### Calculated maximum zone-centre phonon frequency without LO shift, elastic constant C33 and elastic constant C13 for crystals that contain cadmium

The table below lists the maximum zone-centre phonon frequency without LO shift, elastic constant C33 and elastic constant C13 of 8 crystals that contain cadmium, all calculated with PBEsol in VASP 6.6.1.

\begin{tabular}{lrrr}
\hline
crystal & max. phonon at Γ, no LO shift (cm⁻¹) & C33 (GPa) & C13 (GPa) \\
\hline
Zn3CdSiSnO8 (R3m) & 748.42 & 217.12 & 134.4 \\
Zn3CdO4 (P-4m2) & 520.97 & 158.22 & 123.9 \\
MgCdPb2P4 (I-4) & 353.24 & 75.27 & 45.1 \\
Cd5HgSe3S3 (P3m1) & 287.29 & 88.77 & 40.5 \\
Cd5TeSe2S2 (I-4m2) & 265.05 & 62.75 & 46.4 \\
CdHg2Te2S (P3m1) & 258.66 & 75.69 & 31.8 \\
Cd4HgSe5 (I-4m2) & 194.10 & 62.96 & 46.3 \\
Cd2HgTe3 (P3m1) & 150.61 & 67.06 & 28.5 \\
\hline
\end{tabular}

- Comparing the columns, crystals with a higher maximum zone-centre phonon frequency without LO shift mostly have a higher elastic constant C13 as well.
- A departure from this is found for MgCdPb2P4 and Cd5TeSe2S2. Although the maximum zone-centre phonon frequency without LO shift of MgCdPb2P4 is higher (353.24 cm⁻¹ versus 265.05 cm⁻¹), its elastic constant C13 is lower (45.1 GPa versus 46.4 GPa).
- Likewise, compare Cd5HgSe3S3 with Cd4HgSe5. Although Cd5HgSe3S3 has the higher maximum zone-centre phonon frequency without LO shift of the two (287.29 cm⁻¹ against 194.10 cm⁻¹), its elastic constant C13 is lower (40.5 GPa against 46.3 GPa).
- Reading down the maximum zone-centre phonon frequency without LO shift column, Zn3CdSiSnO8 has the highest value at 748.42 cm⁻¹, and Cd2HgTe3 has the lowest at 150.61 cm⁻¹.
- Among the crystals, 4 contain mercury. Their maximum zone-centre phonon frequency without LO shift averages 222.67 cm⁻¹, and that of the other crystals averages 471.92 cm⁻¹.